Substitution energy, maximum gap near the Fermi level and distance to the site's neighbours across point defects in crystals that contain zinc

Here we collect 8 point defects in crystals that contain zinc. For each, the substitution energy, maximum gap near the Fermi level and distance to the site's neighbours were calculated with r2SCAN, using the unnamed plane-wave code.

| crystal | crystal structure | defect | substitution energy (eV) | max. gap near the Fermi level (eV) | mean distance to neighbours (Å) |
|---|---|---|---|---|---|
| ZnCdTeSe | Cm | Cu-doped, cell of 24 atoms | 1.29 | 0.539 | 2.5340 |
| Zn2Cd2SeS3 | R3m | In-doped, cell of 32 atoms | 1.21 | 1.320 | 2.5597 |
| MgZn3Hg2S6 | Cm | Cd-doped, cell of 24 atoms | 0.42 | 1.430 | 2.5116 |
| Mg2Zn3CdO6 | Cm | Li-doped, cell of 36 atoms | 3.54 | 1.767 | 1.9808 |
| ZnAlNO | Pca2_1 | As-doped, cell of 32 atoms | 3.89 | 1.918 | 2.2906 |
| Zn3SeS2 | P3m1 | Cl-doped, cell of 48 atoms | 1.60 | 2.043 | 2.5345 |
| ZnAg2I4 | Pmn2_1 | Hg-doped, cell of 28 atoms | 1.04 | 2.087 | 2.8339 |
| Mg2Zn3S5 | R3m | Li-doped, cell of 40 atoms | 2.21 | 2.956 | 2.3769 |

There is a general tendency for the substitution energy to be lower in crystals whose distance to the site's neighbours is larger. Compare In-doped Zn2Cd2SeS3 with Cd-doped MgZn3Hg2S6. Although the distance to the site's neighbours of In-doped Zn2Cd2SeS3 (2.5597 Å) is larger than that of Cd-doped MgZn3Hg2S6 (2.5116 Å), the substitution energy of In-doped Zn2Cd2SeS3 (1.21 eV) is higher than that of Cd-doped MgZn3Hg2S6 (0.42 eV).

Here the defects carry no charge, and any atom added or removed is exchanged with its pure element.